Below are the maximum atomic spin moment, band gap and volume per atom of 7 crystals that contain sulfur. None of these numbers are measured. They come from PBEsol calculations done in CP2K. The mean atomic mass in the table is not a calculated result. It follows directly from the formula.

```
crystal        structure  mean atomic mass (u)  max. spin moment of an atom (μB)  band gap (eV)  volume per atom (Å³)
Mn2SeS              R-3m                  55.2                             4.426          0.506                 17.60
Cr3Ag3Te3Se2S         Cm                  87.7                             3.425          0.000                 22.25
CrAgS2             P-3m1                  56.0                             3.162          0.346                 16.60
HfVS4                 Pc                  59.6                             1.392          0.000                 18.16
Cr3Ag2TeSeS5          P3                  61.5                             0.741          0.000                 17.23
Cr3Ag2TeS6         P-62m                  57.6                             0.687          0.000                 16.83
Cr3Ag2TeSe5S        P31m                  77.2                             0.606          0.000                 18.98
```

The volume per atom is largest for Cr3Ag3Te3Se2S, with 22.25 Å³, and smallest for CrAgS2, with 16.60 Å³. On the whole, the volume per atom rises along with the mean atomic mass: where the mean atomic mass is higher, the volume per atom is usually larger too. Cr3Ag2TeS6 goes against this. Its mean atomic mass is higher than that of Mn2SeS (57.6 u against 55.2 u), yet its volume per atom is smaller (16.83 Å³ against 17.60 Å³). Among the crystals, 4 contain selenium. Their average volume per atom is 19.02 Å³, against 17.20 Å³ for the rest of the table.